# Films that contain lead: electron affinity, band gap and ionisation energy

Below are the calculated electron affinity, band gap and ionisation energy of 8 films that contain lead. The calculations used HSE03 as implemented in VASP 6.6.1. The calculations start from structures that had previously been relaxed with PBEsol.

| crystal | crystal structure | film | electron affinity (eV) | band gap (eV) | ionisation energy (eV) |
|---|---|---|---|---|---|
| Pb3SeS2(10-10) | P-3m1 | 14.6 Å | 3.9 | 1.111 | 5.0 |
| PbTe(001) | rock salt | 9.6 Å | 3.6 | 1.062 | 4.7 |
| PbSe(001) | rock salt | 12.2 Å | 3.4 | 1.199 | 4.6 |
| Pb2TeS(110) | P4/mmm | 6.3 Å | 3.4 | 1.154 | 4.5 |
| Cd2SnPb2S5(11-20) | R3m | 8.0 Å | 3.3 | 1.844 | 5.1 |
| Pb4SeS3(11-20) | R-3m | 8.4 Å | 3.3 | 1.652 | 4.9 |
| Pb5TeSe2S2(11-20) | R-3m | 4.3 Å | 3.1 | 1.862 | 5.0 |
| CdPbSeS(11-20) | R3m | 6.1 Å | 3.0 | 2.565 | 5.5 |

There is a general tendency for a larger electron affinity to go with a smaller band gap. The comparison of Pb3SeS2(10-10) with PbTe(001) runs against the tendency: the electron affinity of Pb3SeS2(10-10) is larger (3.9 eV against 3.6 eV), whereas its band gap is larger (1.111 eV against 1.062 eV). The electron affinity ranges from 3.0 eV for CdPbSeS(11-20) to 3.9 eV for Pb3SeS2(10-10).